**Cadmium-doped crystals that contain tellurium: distance to the site's neighbours and change in volume per atom**

The table lists the distance to the site's neighbours and change in volume per atom of 13 cadmium-doped crystals that contain tellurium. All values were calculated with r2SCAN+rVV10 in the unnamed code.

```
crystal      crystal structure                                                               defect  mean distance to neighbours (Å)  change in volume (%)
GeBi2Te4                  R-3m                                           Cd-doped, cell of 28 atoms                           3.0809                -2.410
GeSb4Te7                 P-3m1                                           Cd-doped, cell of 48 atoms                           3.0482                -1.518
Ge2Sb4Te7Se                 Cm                                           Cd-doped, cell of 28 atoms                           3.0053                -1.492
BiSb5Te6Se3                 Cm                                           Cd-doped, cell of 30 atoms                           2.9508                -1.434
PbTe                 rock salt                                           Cd-doped, cell of 32 atoms                           3.1217                -1.173
GeSb4Te6S                P-3m1                                           Cd-doped, cell of 48 atoms                           3.0377                -1.162
AgInTe2                  I-42d                                           Cd-doped, cell of 32 atoms                           2.8075                -0.533
Mg2InAgTe4               I-42m                                           Cd-doped, cell of 40 atoms                           2.8119                -0.183
Ge2Sb2Te5                P-3m1                                           Cd-doped, cell of 36 atoms                           2.8210                 0.542
Mg2AlAgTe4               I-42m                                           Cd-doped, cell of 40 atoms                           2.8017                 0.812
SiTe2                CdI2 type                                           Cd-doped, cell of 27 atoms                           2.8919                 1.501
ZnTe                    P6_422                                           Cd-doped, cell of 24 atoms                           2.8165                 1.667
GaCuTe2                  I-42d  Cd-doped, +1.6% biaxial strain in the (001) plane, cell of 32 atoms                           2.8083                 2.092
```

Of all crystals in the table, Cd-doped GaCuTe2 has the largest change in volume per atom, at 2.092 %. The smallest change in volume per atom belongs to Cd-doped GeBi2Te4, at -2.410 %. Look at the change in volume per atom and the distance to the site's neighbours side by side. Where the change in volume per atom is larger, the distance to the site's neighbours is mostly smaller. Compare Cd-doped SiTe2 with Cd-doped AgInTe2. The change in volume per atom of Cd-doped SiTe2 is larger, 1.501 % against -0.533 %. But the distance to the site's neighbours of Cd-doped SiTe2 is larger, 2.8919 Å against 2.8075 Å. Likewise, compare Cd-doped PbTe with Cd-doped GeSb4Te7. The change in volume per atom of Cd-doped PbTe is -1.173 %, and that of Cd-doped GeSb4Te7 is -1.518 %. The larger change in volume per atom belongs to Cd-doped PbTe. The distance to the site's neighbours of Cd-doped PbTe is nevertheless larger, with 3.1217 Å against 3.0482 Å. Consider the 5 crystals that contain germanium. Their change in volume per atom averages -1.208 %. For all other crystals, the average is 0.344 %.